## Distance to the site's neighbours, change in volume per atom and density of states near the Fermi level of point defects in crystals that contain boron

Values for distance to the site's neighbours, change in volume per atom and density of states near the Fermi level of 10 point defects in crystals that contain boron come from r2SCAN calculations run in the unnamed code.

```json
[
  {"crystal": "HfB2", "crystal structure": "P6/mmm", "defect": "Al-doped, cell of 54 atoms", "mean distance to neighbours (Å)": 1.9972, "change in volume (%)": 2.10, "DOS within 0.4 eV of the Fermi level (states/eV per atom)": 0.092},
  {"crystal": "YB6", "crystal structure": "Pm-3m", "defect": "N-doped, cell of 56 atoms", "mean distance to neighbours (Å)": 1.6645, "change in volume (%)": 0.30, "DOS within 0.4 eV of the Fermi level (states/eV per atom)": 0.135},
  {"crystal": "ZrB2", "crystal structure": "P6/mmm", "defect": "V-doped, cell of 24 atoms", "mean distance to neighbours (Å)": 2.4839, "change in volume (%)": -2.74, "DOS within 0.4 eV of the Fermi level (states/eV per atom)": 0.172},
  {"crystal": "ScB2", "crystal structure": "P6/mmm", "defect": "N-doped, cell of 24 atoms", "mean distance to neighbours (Å)": 1.8307, "change in volume (%)": -1.90, "DOS within 0.4 eV of the Fermi level (states/eV per atom)": 0.260},
  {"crystal": "NaPt3B", "crystal structure": "P6/mmm", "defect": "16.7% Se", "mean distance to neighbours (Å)": 2.3594, "change in volume (%)": 4.78, "DOS within 0.4 eV of the Fermi level (states/eV per atom)": 0.283},
  {"crystal": "WB", "crystal structure": "I4_1/amd", "defect": "5% Ta", "mean distance to neighbours (Å)": 2.3662, "change in volume (%)": 0.37, "DOS within 0.4 eV of the Fermi level (states/eV per atom)": 0.293},
  {"crystal": "Ta2VB6", "crystal structure": "R-3m", "defect": "Nb-doped, cell of 36 atoms", "mean distance to neighbours (Å)": 2.4334, "change in volume (%)": 1.19, "DOS within 0.4 eV of the Fermi level (states/eV per atom)": 0.363},
  {"crystal": "MnFe2NiB2", "crystal structure": "Fmm2", "defect": "Li-doped, cell of 36 atoms", "mean distance to neighbours (Å)": 2.5236, "change in volume (%)": 0.08, "DOS within 0.4 eV of the Fermi level (states/eV per atom)": 0.464},
  {"crystal": "Nb5Ge3B", "crystal structure": "P6_3/mcm", "defect": "16.7% Sb", "mean distance to neighbours (Å)": 2.9686, "change in volume (%)": 2.46, "DOS within 0.4 eV of the Fermi level (states/eV per atom)": 0.502},
  {"crystal": "Ni2B", "crystal structure": "I4/mcm", "defect": "C-doped, cell of 24 atoms", "mean distance to neighbours (Å)": 2.1157, "change in volume (%)": -0.04, "DOS within 0.4 eV of the Fermi level (states/eV per atom)": 0.615}
]
```

The largest change in volume per atom belongs to NaPt3B with 16.7% Se (4.78 %) and the smallest to V-doped ZrB2 (-2.74 %). I see no consistent link between the distance to the site's neighbours and the change in volume per atom in these data. With almost equal distance to the site's neighbours (2.3594 Å and 2.3662 Å), NaPt3B with 16.7% Se and WB with 5% Ta still differ clearly in change in volume per atom (4.78 % and 0.37 %).